Crystals that contain oxygen, computed minimum optical phonon frequency and mean nearest-neighbour distance

This table holds calculated minimum optical phonon frequency and mean nearest-neighbour distance for 10 crystals that contain oxygen. The calculations used SevenNet-0 as implemented in SevenNet 0.13.0. Unlike the other columns, the mean atomic mass follows directly from the formula.

<table>
<tr><th>crystal</th><th>min. optical phonon at Γ (cm⁻¹)</th><th>mean nearest-neighbour distance (Å)</th><th>mean atomic mass (u)</th></tr>
<tr><td>YAgSeO (R3m)</td><td>86.2</td><td>2.50</td><td>72.9</td></tr>
<tr><td>Ba2CeRuO6 (Fm-3m)</td><td>37.5</td><td>2.24</td><td>61.2</td></tr>
<tr><td>InBiOF5 (C2/m)</td><td>-78.5</td><td>2.17</td><td>54.3</td></tr>
<tr><td>Nd2NiSnO6 (P4/mmm)</td><td>-198.1</td><td>2.12</td><td>56.2</td></tr>
<tr><td>TiAlBi2O6 (P4/mmm)</td><td>-163.3</td><td>2.09</td><td>58.9</td></tr>
<tr><td>ZrHfGe2O6 (P4mm)</td><td>-262.6</td><td>2.05</td><td>51.1</td></tr>
<tr><td>BaZrAl2O6 (I-42m)</td><td>-210.8</td><td>2.04</td><td>37.9</td></tr>
<tr><td>YSc2AlO6 (R-3)</td><td>142.2</td><td>2.01</td><td>30.2</td></tr>
<tr><td>BaZrAl2O6 (Imm2)</td><td>-192.0</td><td>2.01</td><td>37.9</td></tr>
<tr><td>HfTi2WO8 (Cmm2)</td><td>-163.2</td><td>1.98</td><td>48.8</td></tr>
</table>

A larger mean nearest-neighbour distance mostly goes with a higher mean atomic mass in this table. InBiOF5 runs against this: its mean nearest-neighbour distance is larger than that of TiAlBi2O6 (2.17 Å against 2.09 Å), yet its mean atomic mass is lower (54.3 u against 58.9 u). The largest mean nearest-neighbour distance belongs to YAgSeO, at 2.50 Å. The smallest mean nearest-neighbour distance belongs to HfTi2WO8, at 1.98 Å. Where the phonon table gives a negative frequency, the frequency is imaginary, and the structure is not stable in the form computed. The results do not establish that every crystal can be made. Some of them exist only on paper.